# The mean nearest-neighbour distance, density and formation energy of crystals of four elements

Each of the 10 crystals of four elements in the table has its mean nearest-neighbour distance, density and formation energy from a calculation with PET-MAD-S 1.6, run in UPET 0.3.1.

```
crystal,mean nearest-neighbour distance (Å),density (g/cm³),formation energy (eV/atom)
ZrHf5C2N4 (C2/m),2.26,12.2,-1.71
Hf3Ru3As2P (P-6),2.54,12.0,-0.95
LuZnCuAs2 (P3m1),2.53,8.1,-0.75
SnPb4Te4Se (Imm2),3.18,7.6,-0.50
Ti4InSbC2 (P-6m2),2.34,6.3,-0.83
Ga2InB3N6 (P3m1),1.69,5.6,-0.35
Zn3CdTe2S2 (Amm2),2.48,5.1,-0.71
Si2Ge3Sn2C (R3m),2.30,5.0,0.26
AlGa2SbP2 (I-4m2),2.43,4.2,-0.44
NaSr2CBr (P4mm),2.73,3.3,-0.39
```

The density ranges from 3.3 g/cm³ for NaSr2CBr to 12.2 g/cm³ for ZrHf5C2N4. In general, the formation energy is lower where the density is higher, though not in every case. Compare Ga2InB3N6 with AlGa2SbP2: a higher density for Ga2InB3N6 (5.6 g/cm³ against 4.2 g/cm³) comes with a higher formation energy (−0.35 eV/atom against −0.44 eV/atom). Nearly the same density does not mean the same formation energy, as Zn3CdTe2S2 (5.1 g/cm³, −0.71 eV/atom) and Si2Ge3Sn2C (5.0 g/cm³, 0.26 eV/atom) show.

Calculations of this kind do not show whether all of these crystals can be made. Some of them exist only on paper.